### Table of mean nearest-neighbour distance and ionisation energy: films that contain sulfur

The table below lists the mean nearest-neighbour distance and ionisation energy of 6 films that contain sulfur, all calculated with PBEsol in GPAW.

```
crystal        crystal structure    film  mean nearest-neighbour distance (Å)  ionisation energy (eV)
Sn2Pb3S5(010)               C2/m  11.7 Å                                2.643                     4.3
MnCd2S3(010)                Imm2  12.1 Å                                2.407                     5.0
In2TeS(110)               Pmn2_1   7.8 Å                                2.697                     5.4
CdHgS2(11-20)                R3m   4.1 Å                                2.450                     5.7
BaMoS4(001)               I4_1/a   4.1 Å                                2.344                     5.8
ZnGa2S4(101)               I-42m   9.3 Å                                2.241                     6.3
```

The highest ionisation energy in the table belongs to ZnGa2S4(101) (6.3 eV), and the lowest to Sn2Pb3S5(010) (4.3 eV). On the whole, crystals with a larger mean nearest-neighbour distance have a lower ionisation energy. The tendency is not without exceptions. Compare In2TeS(110) and Sn2Pb3S5(010). Although In2TeS(110) has the larger mean nearest-neighbour distance (2.697 Å, with 2.643 Å for Sn2Pb3S5(010)), its ionisation energy is higher, at 5.4 eV against 4.3 eV.